### Films with (010) faces: mean nearest-neighbour distance, surface energy and work function

We run VASP with PBEsol on 17 films with (010) faces and report their calculated mean nearest-neighbour distance, surface energy and work function in the table.

| crystal | crystal structure | film | mean nearest-neighbour distance (Å) | surface energy (J/m²) | work function (eV) |
|---|---|---|---|---|---|
| SiGeSn2(010) | Fmm2 | 10.5 Å | 2.618 | 0.480 | 4.291 |
| IrBi2(010) | P2_1/c | 10.2 Å | 2.670 | 0.911 | 4.342 |
| Al3Ni(010) | P2_1/m | 7.2 Å | 2.446 | 1.351 | 4.280 |
| FeCoNi(010) | Imm2 | 3.5 Å | 2.381 | 2.764 | 4.748 |
| Ta2AsP(010) | Imm2 | 8.5 Å | 2.512 | 2.877 | 4.774 |
| ZrRuP(010) | Pnma | 3.9 Å | 2.416 | 2.459 | 4.093 |
| W6C5(010) | C2/m | 13.7 Å | 2.122 | 3.089 | 4.716 |
| Ti2NiPtSi2(010) | P2_1/m | 3.7 Å | 2.394 | 2.415 | 4.562 |
| PdPtTe4(010) | C2/m | 4.0 Å | 2.559 | 0.656 | 4.241 |
| Pd5PtGe3(010) | Amm2 | 5.8 Å | 2.471 | 1.561 | 4.710 |
| Ni2SiGe(010) | P2_1/m | 6.7 Å | 2.266 | 1.894 | 4.745 |
| Zr2NbCN2(010) | Imm2 | 9.0 Å | 2.173 | 1.597 | 2.786 |
| PdIrGe2(010) | Pmc2_1 | 12.4 Å | 2.455 | 1.698 | 4.456 |
| WMo3Si8(010) | Immm | 7.8 Å | 2.522 | 2.635 | 4.495 |
| Hf2NiCu(010) | Amm2 | 4.8 Å | 2.549 | 2.066 | 3.811 |
| AlIn3Pt2(010) | Cmmm | 12.5 Å | 2.620 | 1.284 | 4.561 |
| FeNiB2(010) | Pmc2_1 | 3.9 Å | 1.858 | 2.926 | 5.295 |

Crystals with a larger mean nearest-neighbour distance mostly have a lower surface energy. One exception involves Ta2AsP(010) and Zr2NbCN2(010). The mean nearest-neighbour distance of Ta2AsP(010) is larger (2.512 Å against 2.173 Å), but its surface energy is higher (2.877 J/m² against 1.597 J/m²). The mean nearest-neighbour distance ranges from 1.858 Å for FeNiB2(010) to 2.670 Å for IrBi2(010). Compare Al3Ni(010) and ZrRuP(010): the mean nearest-neighbour distance is almost equal (2.446 Å, 2.416 Å), whereas the surface energy differs clearly (1.351 J/m², 2.459 J/m²).